### Table of minimum direct gap and volume per atom for crystals that contain tin

Listed below are the minimum direct gap and volume per atom of 8 crystals that contain tin, each computed at the PBEsol level with GPAW 26.7.0.

```
crystal,structure,minimum direct gap (eV),volume per atom (Å³)
Si3Ge5Sn2,Imm2,0.31,23.9
Na2CdSnSe3S,Cm,0.97,29.1
TiSnO3,I4/m,1.07,14.1
Sn2CN4,Aea2,1.84,18.8
Hf2GeSnO8,Cmmm,1.90,11.7
SnPbO3,R3c,2.29,13.6
Mg4HfSnO8,P2/m,3.54,11.2
Ca2ZrSnO6,I4/m,4.31,12.7
```

When the crystals were compared pairwise, the one with the larger minimum direct gap usually had the smaller volume per atom. For Na2CdSnSe3S and Si3Ge5Sn2, the relation was reversed: Na2CdSnSe3S had the larger minimum direct gap (0.97 eV, compared with 0.31 eV), yet its volume per atom (29.1 Å³) was larger than that of Si3Ge5Sn2 (23.9 Å³).